For 12 crystals of three elements, the mean nearest-neighbour distance, maximum zone-centre phonon frequency without LO shift and density given below were calculated with CHGNet 0.3.0 using the chgnet package.

\begin{tabular}{lrrrr}
\hline
crystal & structure & mean nearest-neighbour distance (Å) & max. phonon at Γ, no LO shift (cm⁻¹) & density (g/cm³) \\
\hline
CdSeO4 & Cmcm & 1.78 & 794 & 4.661 \\
W3MoO12 & Pmmm & 1.93 & 969 & 6.058 \\
HfSnO4 & P-4m2 & 2.06 & 611 & 8.600 \\
ScPtSb & half-Heusler & 2.78 & 101 & 9.122 \\
W2MoO9 & P-3m1 & 1.93 & 967 & 5.855 \\
MnAlNi2 & Heusler & 2.50 & 219 & 6.861 \\
GaInP2 & R-3m & 2.65 & 212 & 5.282 \\
Ca2Cu3O5 & Immm & 2.05 & 510 & 5.042 \\
HfVO4 & I-4m2 & 1.99 & 562 & 6.289 \\
ThPt2Si2 & P4/nmm & 2.61 & 301 & 12.458 \\
ScAsO4 & I-4 & 1.75 & 912 & 2.305 \\
Ga3SbAs2 & I-4m2 & 2.53 & 150 & 5.179 \\
\hline
\end{tabular}

The maximum zone-centre phonon frequency without LO shift ranges from 101 cm⁻¹ for ScPtSb to 969 cm⁻¹ for W3MoO12. A higher maximum zone-centre phonon frequency without LO shift tends to go with a smaller mean nearest-neighbour distance in this table. W3MoO12 and ScAsO4 go against this tendency: W3MoO12 has the higher maximum zone-centre phonon frequency without LO shift (969 cm⁻¹ against 912 cm⁻¹), yet its mean nearest-neighbour distance, 1.93 Å, is larger than that of ScAsO4, 1.75 Å. Of the crystals listed, 7 contain oxygen. Their mean maximum zone-centre phonon frequency without LO shift is 761 cm⁻¹, compared with 197 cm⁻¹ for the others.